This table lists 8 hafnium-doped crystals. For each one it gives the change in volume per atom and distance to the site's neighbours. All values were calculated with PBEsol in the unnamed plane-wave code.

| crystal | crystal structure | defect | change in volume (%) | mean distance to neighbours (Å) |
|---|---|---|---|---|
| Ce2YO3 | P-3m1 | Hf-doped, cell of 24 atoms | -1.537 | 2.212 |
| MoN | P6_3/mmc | Hf-doped, cell of 72 atoms | 0.449 | 2.222 |
| Ir | fcc | Hf-doped, cell of 27 atoms | 1.138 | 2.717 |
| V3Pt | Pm-3n | Hf-doped, cell of 32 atoms | 1.796 | 2.833 |
| TiAl | P4/mmm | Hf-doped, cell of 32 atoms | 1.046 | 2.860 |
| TiTaSi2Ge2 | C2 | Hf-doped, cell of 36 atoms | 0.792 | 2.901 |
| Au5Sn | R32 | Hf-doped, cell of 24 atoms | 0.870 | 2.932 |
| Th3Y | Cu3Au type | Hf-doped, cell of 32 atoms | -1.192 | 3.451 |

The change in volume per atom runs from -1.537 % for Hf-doped Ce2YO3 up to 1.796 % for Hf-doped V3Pt. In this set of crystals, the distance to the site's neighbours and the change in volume per atom don't show a clear connection. Here's a pair worth a look. Distance to the site's neighbours: 2.212 Å for Hf-doped Ce2YO3, 2.222 Å for Hf-doped MoN. Close. Change in volume per atom: -1.537 % and 0.449 %. Not close.